**Calculated formation energy and mean nearest-neighbour distance of crystals that contain copper**

Using UPET, the formation energy and mean nearest-neighbour distance of 13 crystals that contain copper were calculated with PET-OMat-S. The results are tabulated below.

```
crystal,formation energy (eV/atom),mean nearest-neighbour distance (Å)
InNi6CuAu4 (Pmm2),0.1027,2.5101
Co4Ni3Cu5 (Pmm2),0.0820,2.4756
CuSn4 (I4/mmm),0.0752,3.0223
NiCuRh (P3m1),0.0704,2.5374
Al2Co2CuIr (P-4m2),0.0592,2.4343
Cu3Ir (R-3m),0.0526,2.5692
TiTaCu2 (Pmmm),0.0381,2.7015
CuAuSnBi (Pmm2),-0.0127,2.7095
Li4AlCu2Ag (R-3m),-0.0827,2.5700
Cu5Se2S3 (R3m),-0.1616,2.2684
AlCuIr (Pmmm),-0.2884,2.5153
MnCu3Se2S2 (Cmm2),-0.3388,2.2654
LaAl3Cu (I4mm),-0.4884,2.6072
```

In these data, the formation energy gives no clear indication of the mean nearest-neighbour distance. The largest mean nearest-neighbour distance in the table is found for CuSn4 (3.0223 Å), the smallest for MnCu3Se2S2 (2.2654 Å).